Computed volume per atom, formation energy and density of crystals that contain hafnium

For 11 crystals that contain hafnium we calculated the volume per atom, formation energy and density with SevenNet-l3i5 in SevenNet 0.13.0, and the results are gathered in the table below.

```
crystal     structure  volume per atom (Å³)  formation energy (eV/atom)  density (g/cm³)
HfWC2           P-3m1                  11.8                      -0.164             13.6
Hf2NiPtSi2     P2_1/m                  15.5                      -1.014             11.9
Hf4Cr2C3N3         Pm                  11.4                      -0.940             10.9
HfNbCN            R3m                  11.7                      -1.128             10.6
HfTiCuRu         P4mm                  16.0                      -0.462             10.1
SrHfO3           Imma                  13.9                      -3.397              7.5
ZrHf3Se8        I-42m                  24.0                      -1.068              7.3
SrCaHf2O6       I-42m                  13.5                      -3.370              7.1
Sr2HfSnO6      P4/mmm                  14.0                      -2.781              6.7
ZrHfSi2O8        Pmm2                   9.8                      -2.470              6.4
Sr2ZrHfO6      P4/mmm                  14.5                      -3.277              6.2
```

As a rule of thumb for this table, a higher density goes along with a higher formation energy, though not in every case. The tendency does not hold for SrHfO3 and ZrHfSi2O8. Although the density of SrHfO3 is higher (7.5 g/cm³ against 6.4 g/cm³), its formation energy is lower than that of ZrHfSi2O8 (-3.397 eV/atom against -2.470 eV/atom). Hf2NiPtSi2 and HfTiCuRu also go against the tendency. The density of Hf2NiPtSi2 is higher at 11.9 g/cm³, compared with 10.1 g/cm³ for HfTiCuRu, but its formation energy is lower, -1.014 eV/atom against -0.462 eV/atom. Of all the crystals in the table, HfWC2 has the highest formation energy at -0.164 eV/atom, while SrHfO3 has the lowest at -3.397 eV/atom.